Calculated ionisation energy, minimum direct gap and electron affinity for films that contain bismuth

We calculate the ionisation energy, minimum direct gap and electron affinity of 14 films that contain bismuth with HSE06@PBE in GPAW and collect the values in the table below. The structures come from a prior relaxation with PBE.

```
crystal              crystal structure                    film  ionisation energy (eV)  minimum direct gap (eV)  electron affinity (eV)
LiBiO3(11-20)                     R-3c                  10.9 Å                    8.70                    1.088                   7.614
LaAl2BiO6(100)                   I-42m                  10.7 Å                    6.99                    3.882                   3.168
AlBiO3(001)                       C2/m                  13.5 Å                    6.16                    2.900                   3.352
GaBiO3(001)                       C2/m                  13.8 Å                    6.12                    3.238                   2.915
Bi2SO2(101)                     I4/mmm                   3.7 Å                    5.81                    3.048                   3.245
Al2GaBiO6(0001)                      –  9 Å, Bi at the surface                    5.67                    4.757                   0.936
NaBiO2(001)                       C2/c                   9.6 Å                    5.42                    2.999                   2.447
NaBiS2(100)                       Fdd2                  10.2 Å                    5.35                    1.654                   3.846
NaBiTe2(11-20)                    R-3m                   9.0 Å                    5.26                    1.780                   3.508
NaBiSe2(001)                     Fd-3m                   9.1 Å                    5.21                    2.162                   3.368
KBiS2(11-20)                      R-3m                   4.2 Å                    5.08                    3.155                   1.994
Al2Ga2BiSb2P(11-20)                  –   9 Å, P at the surface                    5.00                    1.072                   3.925
In6BiSb2AsP2(100)                    –  9 Å, Bi at the surface                    4.52                    0.714                   3.807
BiSb(11-20)                        R3m                   9.0 Å                    4.47                    0.581                   4.197
```

Al2GaBiO6(0001) has the largest minimum direct gap in the table, 4.757 eV, and BiSb(11-20) the smallest, 0.581 eV. A larger minimum direct gap tends to go with a smaller electron affinity. LiBiO3(11-20) and In6BiSb2AsP2(100) go against this tendency: LiBiO3(11-20) has the larger minimum direct gap (1.088 eV against 0.714 eV), yet its electron affinity is larger (7.614 eV against 3.807 eV). LaAl2BiO6(100) and NaBiO2(001) form one more exception. LaAl2BiO6(100) has the larger minimum direct gap, 3.882 eV against 2.999 eV, but the electron affinity of LaAl2BiO6(100), at 3.168 eV, is larger than the 2.447 eV we find for NaBiO2(001).